Below are the Poisson's ratio and lattice parameter a of 13 crystals of space group P4/mmm that contain iodine. All values come from calculations with MACE-MPA-0 in MACE 0.3.16.

```
crystal     Poisson's ratio   a (Å)
KTlI2                0.2969  4.3281
CsGeI2Br             0.2607  6.0379
In2ICl               0.3528  4.8037
BaLi4Se2I2           0.2963  4.8780
NaNdBiI              0.2991  4.5829
NaLuBiI              0.2726  4.4011
SrLi4Se2I2           0.3091  4.7634
CsSnI2Br             0.3020  6.3098
Cs2AlAuI6            0.3037  5.8277
CaLi4Se2I2           0.2913  4.6700
CsTlIBr2             0.3488  5.9151
Cs2IBr               0.2896  4.5295
Cs2AuAsI6            0.2759  5.8095
```

Comparing the Poisson's ratio with the lattice parameter a, no clear pattern appears in these data. With 0.3528, the Poisson's ratio of In2ICl is the highest in the table. The Poisson's ratio of CsGeI2Br, 0.2607, is the lowest.